**Mean nearest-neighbour distance, minimum optical phonon frequency and density computed for a set of crystals of three elements**

Below are calculated mean nearest-neighbour distance, minimum optical phonon frequency and density for 13 crystals of three elements. The method throughout is MACE-MPA-0, and the code is MACE. The mean atomic mass column is taken from the formula, not from any of the runs.

```
crystal   structure  mean nearest-neighbour distance (Å)  min. optical phonon at Γ (cm⁻¹)  mean atomic mass (u)  density (g/cm³)
ZrV2N3         C2/m                                2.028                              −54                    39             6.43
Al2CS           R3m                                2.036                              146                    25             2.61
CaPd4O8        R-3m                                2.100                              114                    46             5.30
Fe2CoNi        Cmmm                                2.522                              107                    57             8.31
Cu3AgPt2         Pm                                2.628                               61                   115            13.31
Ba2ZnN2      I4/mmm                                2.157                               70                    74             5.33
Ga2SiO5        Pnma                                1.722                               85                    31             4.39
TiVMn          Imma                                2.547                              136                    51             6.12
GdAl3Ni        I4mm                                2.487                               90                    59             5.43
LiInS2         R-3m                                2.660                              138                    46             4.06
LiAu7O4        C2/m                                2.011                               25                   121            11.57
MgCuO2          R3m                                1.967                              105                    30             4.15
TaAl3Ag2       P4mm                                2.820                               47                    80             7.99
```

Crystals with a higher minimum optical phonon frequency tend to have a lower density, though this is a tendency and not a strict rule. An exception to watch for is Fe2CoNi. Its minimum optical phonon frequency of 107 cm⁻¹ is above the 70 cm⁻¹ of Ba2ZnN2, and still its density (8.31 g/cm³) is higher than that of Ba2ZnN2 (5.33 g/cm³).

If you see a negative entry among these phonon frequencies, it is an imaginary frequency. That alone is enough to say the structure is not stable in this form.